**Computed density and lattice parameter c for crystals of space group P2_1/m that contain tellurium**

For 6 crystals of space group P2_1/m that contain tellurium, the density and lattice parameter c given below were obtained from r2SCAN+D3(BJ) calculations carried out in GPAW 26.7.0.

```
crystal	density (g/cm³)	c (Å)
NbBiTe4	7.525	14.2072
ReMoTe4	8.641	14.0639
WMoTe4	8.503	14.0581
MoTe2	7.635	13.8288
PtWTe4	9.344	12.8661
TiTe3	6.653	9.9273
```

No crystal in the table exceeds the lattice parameter c of NbBiTe4 (14.2072 Å), and none falls below that of TiTe3 (9.9273 Å). A comparison of the density and lattice parameter c columns reveals no consistent trend.